For 10 point defects in crystals that contain oxygen, the gap between filled and empty levels and maximum atomic spin moment were calculated with HSE03, using the unnamed plane-wave code, and are listed in the table. The structures used here come from an earlier relaxation with r2SCAN.

```
crystal     crystal structure                                             defect  gap between filled and empty levels (eV)  max. spin moment of an atom (μB)
Mg3AlGaO6                 R3m                       Ga vacancy, cell of 43 atoms                                      0.00                              0.67
Li4Co3OF8                  Cm                         Fe-doped, cell of 48 atoms                                      2.28                              3.44
Na2LiRh3O6               C2/m                Rh-on-Na antisite, cell of 36 atoms                                      1.75                              1.45
Li2CuWMoO8                 P1  Cu-on-Li antisite (site 2 of 2), cell of 26 atoms                                      0.00                              0.62
ZrTiO4                   C2/m                          V-doped, cell of 36 atoms                                      3.19                              0.72
GaBO3                    R-3c                         Zn-doped, cell of 40 atoms                                      0.00                              0.21
GeSnO4                   Cmmm                          V-doped, cell of 24 atoms                                      2.97                              0.81
BiSb3Br4O4                  –                  Sn-doped, sheet, cell of 24 atoms                                      0.85                              0.17
MoPbO4                 I4_1/a                        O vacancy, cell of 23 atoms                                      1.22                              0.74
Zn2SiO4                 I-42d                       Zn vacancy, cell of 27 atoms                                      0.05                              0.28
```

As a rule, the maximum atomic spin moment is larger where the gap between filled and empty levels is larger, though the trend is not strict. Compare V-doped ZrTiO4 with the Rh-on-Na antisite in Na2LiRh3O6: the gap between filled and empty levels is 3.19 eV for V-doped ZrTiO4 and 1.75 eV for the Rh-on-Na antisite in Na2LiRh3O6, so V-doped ZrTiO4 has the larger gap between filled and empty levels. Its maximum atomic spin moment, however, is smaller, 0.72 μB against 1.45 μB. Sn-doped BiSb3Br4O4 and the Ga vacancy in Mg3AlGaO6 also run against the tendency: Sn-doped BiSb3Br4O4 has the larger gap between filled and empty levels (0.85 eV against 0.00 eV), yet its maximum atomic spin moment is smaller (0.17 μB against 0.67 μB).